For 8 crystals that contain lithium, band gap, mean nearest-neighbour distance and maximum atomic spin moment were computed with PBE+U, using SIESTA 5.4.2, and are collected below. Unlike the other columns, the mean atomic mass was not obtained from the calculations. It follows from the formula. Some of these crystals exist only on paper, and the calculations here do not show which of them can be made.

```
crystal    structure  mean atomic mass (u)  band gap (eV)  mean nearest-neighbour distance (Å)  max. spin moment of an atom (μB)
LiCoF4      I4_1/amd                 23.64            1.8                               1.8585                               3.2
LiCrF4      I4_1/amd                 22.49            1.8                               1.9084                               2.9
LiMnF4      I4_1/amd                 22.98            2.2                               1.8914                               3.8
LiFeF4      I4_1/amd                 23.13            2.8                               1.8762                               4.4
LiTl2FeF6      P-3m1                 58.55            3.3                               2.1885                               4.3
Na2LiFeF6      P-3m1                 22.28            3.4                               2.0754                               4.3
Rb2LiFeF6      P-3m1                 34.77            3.6                               2.1892                               4.3
Cs2LiFeF6      P-3m1                 44.26            3.6                               2.2223                               4.3
```

On the whole, band gap and mean nearest-neighbour distance rise together. Where the band gap is larger, the mean nearest-neighbour distance is mostly larger too. Compared with LiCrF4, LiFeF4 has a larger band gap, 2.8 eV against 1.8 eV, and nevertheless a smaller mean nearest-neighbour distance, 1.8762 Å against 1.9084 Å. Those that contain iron, 5 in number, average a band gap of 3.3 eV. For the other crystals the mean is 1.9 eV.